**Birefringence and Young's modulus of crystals that contain oxygen from calculation**

Using PBE in Quantum ESPRESSO, we calculated the birefringence and Young's modulus of 17 crystals that contain oxygen, which the table below summarizes.

| crystal | birefringence, extraordinary less ordinary index | Young's modulus (GPa) |
|---|---|---|
| SiO2 (rutile) | 0.045 | 479.1 |
| Al2O3 (R-3c) | -0.011 | 363.9 |
| KTaO3 (cubic perovskite) | 0.000 | 302.9 |
| KNaNbSbO6 (F-43m) | 0.000 | 266.8 |
| Mg3ZnO4 (Pm-3m) | 0.000 | 250.4 |
| SrHfO3 (cubic perovskite) | 0.000 | 242.8 |
| ZrO2 (P4_2/mnm) | 0.145 | 239.3 |
| LiTaO3 (R3c) | 0.022 | 208.5 |
| MgZnO2 (R-3m) | -0.015 | 192.2 |
| Ba2CaMoO6 (Fm-3m) | 0.000 | 152.9 |
| HfO2 (P4_2/nmc) | -0.111 | 142.1 |
| SrO (rock salt) | 0.000 | 136.5 |
| MgO (wurtzite) | 0.026 | 123.8 |
| ZrHfO4 (P-4m2) | -0.133 | 122.0 |
| LuYO3 (P3m1) | -0.043 | 108.9 |
| SiO2 (P3_221) | 0.010 | 86.9 |
| Li8SeO3 (Pm-3m) | 0.000 | 74.7 |

The birefringence spans from -0.133 for ZrHfO4 to 0.145 for ZrO2. In this table, the Young's modulus and the birefringence vary largely independently of each other.